### Minimum direct gap, effective hole mass and effective electron mass computed for crystals that contain silicon

For 9 crystals that contain silicon, the table gives the minimum direct gap, effective hole mass and effective electron mass as calculated in VASP at the r2SCAN level. These calculations start from structures relaxed with PBEsol. The mean atomic mass was obtained from the formula and is not an output of the runs.

```
crystal,mean atomic mass (u),minimum direct gap (eV),hole mass (mₑ),electron mass (mₑ)
Cd2Si2Sb3P (C2),85,0.813,0.136,0.108
Si5Sn (Imm2),43,0.766,0.195,0.267
Si3C5 (P-43m),18,1.716,0.456,0.638
SiGeP2O (Cc),36,1.537,0.667,0.400
Si3GeO8 (Cmmm),24,4.694,1.267,0.439
SiGe2SnO8 (P2/m),35,2.472,1.426,0.280
ZrSiO4 (I4_1/a),31,4.891,1.508,3.804
ZrSi2GeO8 (Cmm2),29,3.118,1.755,0.541
Zr2SiGeO8 (Pmmm),34,2.008,2.446,0.416
```

The minimum direct gap is largest for ZrSiO4, at 4.891 eV, and smallest for Si5Sn, at 0.766 eV. There is a tendency for the minimum direct gap to be larger when the effective electron mass is larger. Si3C5 and Si3GeO8 run counter to this tendency. The effective electron mass of Si3C5 (0.638 mₑ) exceeds that of Si3GeO8 (0.439 mₑ), whereas the minimum direct gap of Si3C5 (1.716 eV) is smaller than that of Si3GeO8 (4.694 eV). Averaged over the 6 crystals that contain oxygen, the minimum direct gap is 3.120 eV. For the rest it is 1.098 eV.